Crystals of four elements, computed maximum zone-centre phonon frequency without LO shift and volume per atom

Below are maximum zone-centre phonon frequency without LO shift and volume per atom of 11 crystals of four elements. The values come from WC calculations run in SIESTA.

```
crystal             max. phonon at Γ, no LO shift (cm⁻¹)  volume per atom (Å³)
TiTaCN (P4/mmm)                                   626.92                 10.30
TaNbAl2O8 (Cm)                                    949.04                 11.86
GaBPN (P3m1)                                      906.05                 11.90
SrCuSeF (P4/nmm)                                  298.25                 17.92
Na2PO8F (P3)                                     1141.71                 18.03
Cu2ZnSnS4 (I-4)                                   340.16                 19.76
BaCuTeF (P4/nmm)                                  258.57                 21.80
Cu2ZnSnSe4 (I-42m)                                226.64                 23.39
Cd2PbSe2S (P-3m1)                                 218.78                 23.65
AlInSbP (P-4m2)                                   375.77                 27.44
NaGa2AgTe4 (I-4)                                  204.95                 32.29
```

The table shows maximum zone-centre phonon frequency without LO shift falling as volume per atom rises. Crystals with a larger volume per atom mostly have a lower maximum zone-centre phonon frequency without LO shift. The tendency does not hold for Na2PO8F and TiTaCN. Despite a larger volume per atom (18.03 Å³ against 10.30 Å³), Na2PO8F has a higher maximum zone-centre phonon frequency without LO shift, 1141.71 cm⁻¹ against 626.92 cm⁻¹. The 3 crystals that contain phosphorus have a mean maximum zone-centre phonon frequency without LO shift of 807.84 cm⁻¹. The others average 390.41 cm⁻¹. Na2PO8F has the highest maximum zone-centre phonon frequency without LO shift, 1141.71 cm⁻¹. NaGa2AgTe4 has the lowest, 204.95 cm⁻¹. SrCuSeF and Na2PO8F have nearly the same volume per atom (17.92 Å³, 18.03 Å³) but clearly different maximum zone-centre phonon frequency without LO shift (298.25 cm⁻¹, 1141.71 cm⁻¹).